**Crystals of three elements: minimum optical phonon frequency and transverse speed of sound**

Here we collect 9 crystals of three elements and list their minimum optical phonon frequency and transverse speed of sound. All values were calculated with PBEsol, using VASP.

\begin{tabular}{lrr}
\hline
crystal & min. optical phonon at Γ (cm⁻¹) & transverse speed of sound (km/s) \\
\hline
CuAuGe2 (P-3m1) & 74.78 & 1.714 \\
CdTeO4 (Pmn2\_1) & 49.48 & 1.809 \\
Zn5Te4Se (R3m) & 29.22 & 2.081 \\
CdCoAs (P4/nmm) & 76.89 & 2.087 \\
FePdPt2 (P4/mmm) & 104.64 & 2.335 \\
BaZn2Si2 (I4/mmm) & 74.87 & 3.094 \\
PtSnO4 (P2/m) & 124.61 & 3.139 \\
Ti2RuMo2 (I4/mmm) & 126.56 & 3.570 \\
WMo2Si6 (C222) & 169.79 & 4.584 \\
\hline
\end{tabular}

In most cases, going to a crystal with a higher transverse speed of sound also brings a higher minimum optical phonon frequency. The tendency does not hold everywhere. Take Zn5Te4Se and CuAuGe2: Zn5Te4Se has the higher transverse speed of sound, 2.081 km/s against 1.714 km/s, but its minimum optical phonon frequency of 29.22 cm⁻¹ is lower than the 74.78 cm⁻¹ of CuAuGe2. The minimum optical phonon frequency runs from 29.22 cm⁻¹ for Zn5Te4Se up to 169.79 cm⁻¹ for WMo2Si6.